Calculated density of states near the Fermi level and density of crystals of three elements

Below are 15 crystals of three elements with their density of states near the Fermi level and density. Each value was computed in CP2K 2026.2 at the PBE level.

\begin{tabular}{lrr}
\hline
crystal & DOS within 0.2 eV of the Fermi level (states/eV per atom) & density (g/cm³) \\
\hline
ScInO3 (cubic perovskite) & 0.54 & 5.15 \\
Ge5Sn2C (P3m1) & 0.25 & 5.27 \\
SiGe4Sn3 (R3) & 0.37 & 5.46 \\
CoCuSi2 (Pmn2\_1) & 0.39 & 5.89 \\
Zr2HfAl (Heusler) & 1.39 & 7.73 \\
LiIn2Rh (Heusler) & 0.40 & 8.00 \\
HfTa2Si6 (C222) & 0.21 & 8.65 \\
YAuAs2 (P4/nmm) & 0.32 & 8.77 \\
AlHgO2 (R-3m) & 0.43 & 8.85 \\
Hf2Ti3N5 (Immm) & 0.37 & 9.05 \\
TaWSi4 (Cmmm) & 0.23 & 9.31 \\
PdPtSe2 (P-3m1) & 0.51 & 9.95 \\
TaCrC2 (P4/mmm) & 0.42 & 10.41 \\
RuWN2 (P3m1) & 0.60 & 11.27 \\
NbW2Mo (Imm2) & 0.43 & 14.00 \\
\hline
\end{tabular}

Top of the range in density of states near the Fermi level: Zr2HfAl, 1.39 states/eV per atom. Bottom: HfTa2Si6, 0.21 states/eV per atom. Sorting by density does not sort the density of states near the Fermi level in any clear way. Among the 3 crystals that contain hafnium, the mean density of states near the Fermi level is 0.66 states/eV per atom. Among the others it is 0.41 states/eV per atom.